### Calculated maximum atomic spin moments for crystals that contain manganese

Here are 8 crystals that contain manganese with their maximum atomic spin moments, calculated with HSE03 using VASP. Relaxation of the structures was done earlier, with PBE. The average atomic mass column needs no calculation beyond the formula itself.

```
crystal,mean atomic mass (u),max. spin moment of an atom (μB)
MnZnSO (P3m1),42.09,4.56
VMn2PO7 (Cm),27.62,4.54
MnCdTe2 (P3m1),105.64,4.52
Li4MnCuO4 (P2/m),21.02,2.97
Mn2NiSnO6 (R3),38.33,4.31
Mn2TeSe (P-4m2),79.11,4.54
Mn2P2O7 (C2/m),25.80,4.63
MnHgS2 (P3m1),79.91,4.50
```

The maximum atomic spin moment and the mean atomic mass don't seem to be related in any clear way here. Mn2P2O7 has the largest maximum atomic spin moment in the table, at 4.63 μB, and Li4MnCuO4 the smallest, at 2.97 μB. With 4.56 μB for MnZnSO and 4.50 μB for MnHgS2, the maximum atomic spin moment is close, but the mean atomic mass comes out at 42.09 u and 79.91 u respectively. One caveat: calculations like these can't show that every crystal here can be made, and some exist only on paper.